The table below gives calculated band gap and mean nearest-neighbour distance for 9 crystals of space group I4_1md that contain tellurium, obtained with r2SCAN as implemented in VASP.

| crystal | band gap (eV) | mean nearest-neighbour distance (Å) |
|---|---|---|
| Al2TeS2 | 3.1 | 2.34 |
| SrPdTe | 0.2 | 2.91 |
| CaPdTe | 0.0 | 2.82 |
| Al2Te3 | 2.1 | 2.61 |
| BaPdTe | 0.5 | 2.99 |
| In2TeS2 | 2.0 | 2.53 |
| Ga2TeSe2 | 2.1 | 2.45 |
| Ga2TeS2 | 2.5 | 2.35 |
| In2Te3 | 1.6 | 2.78 |

As a rule, though not without exception, a larger mean nearest-neighbour distance is accompanied by a smaller band gap in this set. The trend does not hold for BaPdTe and CaPdTe. Although BaPdTe has the larger mean nearest-neighbour distance of the two (2.99 Å versus 2.82 Å), its band gap of 0.5 eV is larger than that of CaPdTe (0.0 eV). The values of band gap span from 0.0 eV (CaPdTe) up to 3.1 eV (Al2TeS2).